For 7 sodium-doped crystals, change in volume per atom and distance to the site's neighbours were calculated with r2SCAN+rVV10 using the unnamed plane-wave code. The results are given below.

| crystal | crystal structure | defect | change in volume (%) | mean distance to neighbours (Å) |
|---|---|---|---|---|
| InP | wurtzite | Na-doped, cell of 36 atoms | 0.79 | 2.688 |
| SiGe | zinc blende | Na-doped, cell of 54 atoms | 0.81 | 2.760 |
| InSe | P-6m2 | Na-doped, cell of 32 atoms | -0.12 | 2.997 |
| SrCl2 | fluorite | Na-doped, cell of 48 atoms | -0.42 | 3.012 |
| K2PdCl4 | P4/mmm | Na-doped, cell of 28 atoms | -2.12 | 3.058 |
| GeSb2Te4 | R3m | Na-doped, cell of 28 atoms | -1.80 | 3.107 |
| PbTe | rock salt | Na-doped, cell of 32 atoms | -1.24 | 3.228 |

A larger change in volume per atom is mostly accompanied by a smaller distance to the site's neighbours. Compare Na-doped PbTe (change in volume per atom -1.24 %, distance to the site's neighbours 3.228 Å) with Na-doped K2PdCl4 (change in volume per atom -2.12 %, distance to the site's neighbours 3.058 Å). Here the crystal with the larger change in volume per atom has the larger distance to the site's neighbours. Distance to the site's neighbours ranges from 2.688 Å for Na-doped InP to 3.228 Å for Na-doped PbTe.